# Calculated distance to the site's neighbours and substitution energy of selenium-doped crystals

We calculate the distance to the site's neighbours and substitution energy of 9 selenium-doped crystals with PET-OMat-S, using UPET, and collect the values in the table below.

\begin{tabular}{lrrrr}
\hline
crystal & crystal structure & defect & mean distance to neighbours (Å) & substitution energy (eV) \\
\hline
ZnI2 & – & Se-doped, sheet, cell of 36 atoms & 2.4041 & 1.219 \\
Si3Ge3As2P4 & – & Se-doped, sheet, cell of 36 atoms & 2.4697 & -0.056 \\
ZrNbN2 & P-3m1 & Se-doped, cell of 32 atoms & 2.4825 & 4.103 \\
CuAgS & Pnma & Se-doped, cell of 24 atoms & 2.4963 & 0.158 \\
Al2AsP & P-4m2 & Se-doped, cell of 32 atoms & 2.5453 & 0.003 \\
AlGa2AsP2 & P3m1 & Se-doped, cell of 24 atoms & 2.5504 & -0.210 \\
GaAs & zinc blende & Se-doped, cell of 32 atoms & 2.6049 & -0.172 \\
Al5BiSb4 & I-4m2 & Se-doped, cell of 50 atoms & 2.6354 & -1.074 \\
Cs2TiPS & Pmmm & Se-doped, cell of 25 atoms & 2.7656 & -0.819 \\
\hline
\end{tabular}

Se-doped Cs2TiPS has the largest distance to the site's neighbours in the table, at 2.7656 Å, and Se-doped ZnI2 the smallest, at 2.4041 Å. In general, the substitution energy falls as the distance to the site's neighbours rises, although not in every case. Se-doped CuAgS departs from this tendency: its distance to the site's neighbours is larger than that of Se-doped Si3Ge3As2P4 (2.4963 Å against 2.4697 Å), yet its substitution energy is higher (0.158 eV against -0.056 eV). Se-doped Si3Ge3As2P4 and Se-doped ZrNbN2 have nearly the same distance to the site's neighbours (2.4697 Å and 2.4825 Å) but clearly different values of the substitution energy (-0.056 eV and 4.103 eV). The defect energies refer to neutral defects, with atoms exchanged with the pure elements.